# Films with (0001) faces: surface energy and work function

For this table I ran PySCF with PBEsol on 6 films with (0001) faces and took their surface energy and work function from the output.

| crystal | crystal structure | film | surface energy (J/m²) | work function (eV) |
|---|---|---|---|---|
| Te(0001) | P3_121 | 14.0 Å | 0.7 | 4.74 |
| Al(0001) | P6_3/mmc | 16.4 Å | 1.0 | 4.39 |
| Ti(0001) | hcp | 4.6 Å | 2.0 | 4.39 |
| NbSi2(0001) | P6_222 | 8.8 Å | 2.5 | 4.24 |
| In3Ag2(0001) | P-3m1 | 11.7 Å | 0.6 | 4.08 |
| Pr(0001) | hcp | 5.6 Å | 0.8 | 3.25 |

Of all the crystals here, Te(0001) has the largest work function, 4.74 eV, and Pr(0001) the smallest work function, 3.25 eV. In this table, work function does not follow surface energy in any consistent direction.